This table collects the mean nearest-neighbour distance and effective electron mass of 14 crystals that contain gallium. The values come from r2SCAN calculations carried out in VASP 6.6.1.

\begin{tabular}{lrrr}
\hline
crystal & structure & mean nearest-neighbour distance (Å) & electron mass (mₑ) \\
\hline
Al2Ga2SbAs3 & Cmm2 & 2.493 & 0.10 \\
Al5Ga3Sb4As4 & Pm & 2.525 & 0.09 \\
YGaIn4N6 & P3 & 2.088 & 0.14 \\
InGaZnO4 & R3m & 1.986 & 0.22 \\
Al3GaIn2Sb2As4 & C2 & 2.544 & 0.07 \\
ScGaO3 & R3m & 2.030 & 0.30 \\
YGaO3 & Pnma & 2.035 & 0.47 \\
GaAl3N4 & Pm & 1.893 & 0.29 \\
LuAlGa2Se6 & R3 & 2.524 & 0.12 \\
AlGaCu2Te4 & Pc & 2.590 & 0.12 \\
Mg2GaAgSe4 & Pmn2\_1 & 2.479 & 0.18 \\
GaAl3N4 & P-43m & 1.899 & 0.45 \\
Ga2InAs2P & Imm2 & 2.423 & 0.06 \\
GaCu2BiO4 & P-3m1 & 1.926 & 0.52 \\
\hline
\end{tabular}

Of all entries, GaCu2BiO4 has the largest effective electron mass, at 0.52 mₑ. Ga2InAs2P has the smallest, at 0.06 mₑ. Where the effective electron mass is larger, the mean nearest-neighbour distance is mostly smaller. The trend does not hold for AlGaCu2Te4 against Ga2InAs2P. Although AlGaCu2Te4 has a larger effective electron mass, 0.12 mₑ compared with 0.06 mₑ, its mean nearest-neighbour distance of 2.590 Å is larger than the 2.423 Å of Ga2InAs2P. Likewise, the effective electron mass of YGaO3 is larger than that of GaAl3N4 (Pm) (0.47 mₑ against 0.29 mₑ), but its mean nearest-neighbour distance, at 2.035 Å, is larger than that of GaAl3N4 (Pm) (1.893 Å).